For 11 crystals of space group Fd-3m, the volume per atom and net spin moment per atom were calculated with PBE, using VASP, and the results are collected in the following table. The mean atomic mass is not a result of the calculations. It follows directly from the chemical formula.

```
crystal    volume per atom (Å³)  net moment per atom (μB)  mean atomic mass (u)
FeCo2W3C                  12.17                      0.55                105.32
MnNi2W3C                  12.30                      0.28                105.12
Zr3ZnNi2                  17.02                      0.00                 76.07
Cr3Ru3B                   12.42                      0.00                 67.14
ZrV3Ru2B                  14.30                      0.00                 65.29
Zn6Co7Ge2                 12.48                      0.03                 63.34
Cr3Co2Si                  11.54                      0.64                 50.32
Cr3Co3C                   10.33                      0.47                 49.26
V4Co2B                    11.81                      0.24                 47.49
Ti4Fe2B                   13.77                      0.17                 44.85
Mg3V2Ga                   18.97                      0.00                 40.75
```

On the whole, the crystals with the larger net spin moment per atom are those with the smaller volume per atom. An exception is Ti4Fe2B. Its net spin moment per atom of 0.17 μB exceeds the 0.00 μB of Cr3Ru3B, but its volume per atom, 13.77 Å³, is larger than that of Cr3Ru3B, 12.42 Å³.